The table lists the calculated defect formation energy, outward shift of the neighbours and maximum shift of a host atom of 10 point defects in crystals that contain tin, obtained at the r2SCAN level with VASP.

```json
[
  {"crystal": "SiGe7Sn4", "crystal structure": "P3m1", "defect": "Sn vacancy (site 2 of 4), cell of 35 atoms", "defect formation energy (eV)": 2.4, "mean outward shift of neighbours (Å)": -0.56, "max. shift of a host atom (Å)": 0.587},
  {"crystal": "Si11Sn", "crystal structure": "Cm", "defect": "Si vacancy (site 11 of 11), cell of 35 atoms", "defect formation energy (eV)": 1.5, "mean outward shift of neighbours (Å)": -0.52, "max. shift of a host atom (Å)": 2.093},
  {"crystal": "Si4Ge5Sn3", "crystal structure": "P3m1", "defect": "Ge vacancy (site 5 of 5), cell of 35 atoms", "defect formation energy (eV)": 1.0, "mean outward shift of neighbours (Å)": -0.50, "max. shift of a host atom (Å)": 0.552},
  {"crystal": "Al2SnPbO6", "crystal structure": "R3", "defect": "Al-on-Pb antisite, cell of 40 atoms", "defect formation energy (eV)": -2.2, "mean outward shift of neighbours (Å)": -0.36, "max. shift of a host atom (Å)": 0.503},
  {"crystal": "Si7Sn", "crystal structure": "P-43m", "defect": "Sn vacancy, cell of 63 atoms", "defect formation energy (eV)": 3.4, "mean outward shift of neighbours (Å)": -0.27, "max. shift of a host atom (Å)": 0.270},
  {"crystal": "Si5Ge4Sn3", "crystal structure": "P3m1", "defect": "Ge-on-Sn antisite (site 3 of 3), cell of 36 atoms", "defect formation energy (eV)": -0.3, "mean outward shift of neighbours (Å)": -0.14, "max. shift of a host atom (Å)": 0.142},
  {"crystal": "MgSnP2", "crystal structure": "I-42d", "defect": "Sn vacancy, cell of 31 atoms", "defect formation energy (eV)": 5.5, "mean outward shift of neighbours (Å)": -0.03, "max. shift of a host atom (Å)": 0.074},
  {"crystal": "Sn4Se3S5", "crystal structure": "R3m", "defect": "S-on-Se antisite, cell of 24 atoms", "defect formation energy (eV)": -0.1, "mean outward shift of neighbours (Å)": -0.01, "max. shift of a host atom (Å)": 0.031},
  {"crystal": "SiGe4Sn", "crystal structure": "P3m1", "defect": "Sn-on-Ge antisite (next to 3 Ge and 1 Sn), cell of 24 atoms", "defect formation energy (eV)": 0.1, "mean outward shift of neighbours (Å)": 0.11, "max. shift of a host atom (Å)": 0.150},
  {"crystal": "Si3Sn", "crystal structure": "C2/m", "defect": "Sn-on-Si antisite (site 2 of 3), cell of 32 atoms", "defect formation energy (eV)": -0.5, "mean outward shift of neighbours (Å)": 0.16, "max. shift of a host atom (Å)": 0.204}
]
```

Among these crystals, the Si vacancy in Si11Sn had the largest maximum shift of a host atom, at 2.093 Å, and the S-on-Se antisite in Sn4Se3S5 the smallest, at 0.031 Å. Where the maximum shift of a host atom was larger, the outward shift of the neighbours was usually smaller. A counterexample came from the Sn-on-Si antisite in Si3Sn and the Sn vacancy in MgSnP2: with 0.204 Å the maximum shift of a host atom of the Sn-on-Si antisite in Si3Sn was larger than the 0.074 Å of the Sn vacancy in MgSnP2, but its outward shift of the neighbours of 0.16 Å was larger than −0.03 Å. The energies given were for neutral defects, measured against the pure elements as the source and sink of atoms.